Exercise: c-axis phonon-limited resistivity at 300 K, volume per atom and elastic constant C44 for a set of crystals of space group P-6m2

For this exercise we take 10 crystals of space group P-6m2 and tabulate their c-axis phonon-limited resistivity at 300 K, volume per atom and elastic constant C44. Every value was calculated with PBEsol, using the unnamed code.

| crystal | c-axis phonon-limited resistivity at 300 K (μΩ cm) | volume per atom (Å³) | C44 (GPa) |
|---|---|---|---|
| Zr2W3N5 | 124.11 | 10.77 | 157.4 |
| TaNb2CN2 | 79.45 | 10.84 | 179.2 |
| Nb2Mo3N5 | 60.50 | 10.20 | 161.8 |
| Ti4AlInC2 | 47.30 | 14.15 | 105.1 |
| TaW2N3 | 47.20 | 10.24 | 144.8 |
| TiTaCo6 | 17.69 | 11.31 | 114.4 |
| HfTi2NbN4 | 15.51 | 10.14 | 114.6 |
| Cu6PtRh | 10.08 | 12.16 | 42.7 |
| Cu3Pd3Sn2 | 9.84 | 14.89 | 51.1 |
| In2Ni3Ag | 8.70 | 16.31 | 40.0 |

Of all the crystals listed, TaNb2CN2 has the highest elastic constant C44 (179.2 GPa) and In2Ni3Ag the lowest (40.0 GPa). Crystals with a higher elastic constant C44 tend, on the whole, to have a higher c-axis phonon-limited resistivity at 300 K as well.

This does not hold for every pair. Although the elastic constant C44 of HfTi2NbN4 (114.6 GPa) is higher than that of Ti4AlInC2 (105.1 GPa), the c-axis phonon-limited resistivity at 300 K of HfTi2NbN4 is lower: 15.51 μΩ cm against 47.30 μΩ cm. Taking the 5 crystals that contain nitrogen on their own, we find a mean elastic constant C44 of 151.6 GPa. For the remainder the mean is 70.7 GPa.